Formation energy, density and band gap of crystals of space group R3m that contain lead

For 9 crystals of space group R3m that contain lead, I computed the formation energy, density and band gap with SIESTA at the AM05 level, and the results are collected in the following table.

| crystal | formation energy (eV/atom) | density (g/cm³) | band gap (eV) |
|---|---|---|---|
| LaTa3Pb3O12 | -2.479 | 9.906 | 2.988 |
| MgPbSeS | -0.926 | 6.052 | 0.898 |
| ZnPbTe2 | -0.180 | 5.937 | 0.745 |
| CdPbSeS | -0.543 | 7.351 | 0.618 |
| MgPbTeSe | -0.745 | 6.562 | 0.580 |
| ZnPb3Te3Se | -0.236 | 6.180 | 0.576 |
| GeSnPb12 | 0.282 | 7.820 | 0.000 |
| Si6Ge3PbC4 | 0.180 | 5.118 | 0.000 |
| SiSn5Pb4 | 0.201 | 6.596 | 0.000 |

The table shows a general trend of smaller band gaps in crystals with higher formation energies. The tendency does not hold for ZnPbTe2 and MgPbTeSe. The formation energy is -0.180 eV/atom for ZnPbTe2 and -0.745 eV/atom for MgPbTeSe, so it is higher for ZnPbTe2, whereas the band gap of ZnPbTe2 (0.745 eV) is larger than that of MgPbTeSe (0.580 eV).